Calculated values of outward shift of the neighbours and gap between filled and empty levels for point defects in crystals that contain germanium

The table lists the outward shift of the neighbours and gap between filled and empty levels of 6 point defects in crystals that contain germanium, calculated with r2SCAN in VASP 6.6.1.

```json
[
  {"crystal": "Si5GeN8", "crystal structure": "I-4", "defect": "N vacancy (next to 3 Si), cell of 27 atoms", "mean outward shift of neighbours (Å)": -0.04, "gap between filled and empty levels (eV)": 0.72},
  {"crystal": "SiGe5N8", "crystal structure": "Pm", "defect": "Si-on-Ge antisite (site 2 of 5), cell of 28 atoms", "mean outward shift of neighbours (Å)": -0.08, "gap between filled and empty levels (eV)": 3.07},
  {"crystal": "GeO2", "crystal structure": "P4_2/mnm", "defect": "O vacancy, cell of 23 atoms", "mean outward shift of neighbours (Å)": -0.06, "gap between filled and empty levels (eV)": 1.77},
  {"crystal": "Ge3Sn", "crystal structure": "Cm", "defect": "Sn vacancy (next to 1 Ge and 3 Sn), cell of 23 atoms", "mean outward shift of neighbours (Å)": -0.43, "gap between filled and empty levels (eV)": 0.00},
  {"crystal": "Si5Ge7N16", "crystal structure": "P1", "defect": "N vacancy (site 14 of 16), cell of 27 atoms", "mean outward shift of neighbours (Å)": -0.08, "gap between filled and empty levels (eV)": 0.00},
  {"crystal": "Si3Ge2SnN8", "crystal structure": "Pm", "defect": "N vacancy (site 6 of 8), cell of 27 atoms", "mean outward shift of neighbours (Å)": 0.07, "gap between filled and empty levels (eV)": 0.00}
]
```

No systematic trend connects the gap between filled and empty levels with the outward shift of the neighbours in the table.